### Films with (11-20) faces that contain oxygen and their surface energy, band gap and ionisation energy

Below, 6 films with (11-20) faces that contain oxygen are listed together with their surface energy, band gap and ionisation energy. All values were obtained from calculations with PBEsol in GPAW.

```
crystal	crystal structure	film	surface energy (J/m²)	band gap (eV)	ionisation energy (eV)
NbCuO3(11-20)	R-3c	10.3 Å	0.7	0.906	5.63
CsInO2(11-20)	P6_3/mmc	6.8 Å	0.4	2.128	4.20
La2SO2(11-20)	P-3m1	8.0 Å	1.0	2.506	4.23
TiZnO3(11-20)	R-3	7.6 Å	1.1	2.987	6.98
MgO(11-20)	P6_3/mmc	8.7 Å	1.2	3.063	5.31
Al2O3(11-20)	R3m	9.0 Å	1.6	3.350	6.75
```

A general tendency is observed for the band gap and the surface energy to rise together. The tendency is not followed by CsInO2(11-20) and NbCuO3(11-20). Although the band gap of CsInO2(11-20) is larger (2.128 eV against 0.906 eV), its surface energy is lower than that of NbCuO3(11-20) (0.4 J/m² against 0.7 J/m²). With 3.350 eV, the band gap of Al2O3(11-20) is the largest in the table. That of NbCuO3(11-20), 0.906 eV, is the smallest.